The following table reports calculated distance to the site's neighbours, gap between filled and empty levels and change in volume per atom for 6 point defects in crystals that contain oxygen. The calculations were made with r2SCAN, and VASP 6.6.1 was used throughout.

```
crystal    crystal structure                      defect  mean distance to neighbours (Å)  gap between filled and empty levels (eV)  change in volume (%)
SiO2                  P6_322  Sb-doped, cell of 36 atoms                            1.972                                       1.0                 2.547
Zr3TiO8                I-42m  Hf-doped, cell of 24 atoms                            2.033                                       3.8                -0.459
Al2GaInO6                 R3  Sn-doped, cell of 40 atoms                            2.083                                       0.0                 3.968
Li2Ti6O13               C2/m                     3.85% N                            2.120                                       1.1                 0.662
ZnO                 wurtzite  Na-doped, cell of 36 atoms                            2.189                                       0.0                 0.928
In2O3                   R-3c  Pb-doped, cell of 30 atoms                            2.314                                       0.0                 1.903
```

The gap between filled and empty levels generally decreases as the change in volume per atom increases. Where the change in volume per atom is larger, the gap between filled and empty levels is for the most part smaller. An exception is found in Sb-doped SiO2 and Na-doped ZnO. The change in volume per atom of Sb-doped SiO2 is larger (2.547 % against 0.928 %), but its gap between filled and empty levels, at 1.0 eV, is larger than that of Na-doped ZnO, at 0.0 eV.